Here are 16 crystals of space group Pmmm that contain sulfur with their density of states near the Fermi level and density, all calculated with PBEsol in VASP.

```
crystal     DOS within 0.2 eV of the Fermi level (states/eV per atom)  density (g/cm³)
AgSbS2                                                          0.513            5.139
NiGe3S4                                                         0.489            4.985
NiS3                                                            0.488            4.644
Hg4TeSeS2                                                       0.454            9.743
LiSbS2                                                          0.377            3.643
PtGe3S4                                                         0.346            6.380
Na6CS                                                           0.304            1.434
Cd2Sn2Te3S                                                      0.220            6.709
NiPtS2                                                          0.185            7.887
CdHg2SnS4                                                       0.181            7.556
Zn2Cd2TeS3                                                      0.175            6.024
Cd2Sn2TeS3                                                      0.170            6.063
Cd4TeSeS2                                                       0.168            6.681
Mg2Sn2Te3S                                                      0.102            5.441
Mg2Cd2TeS3                                                      0.086            4.954
Ge3SnS4                                                         0.036            4.770
```

Between the density of states near the Fermi level and the density, this table shows no clear relation.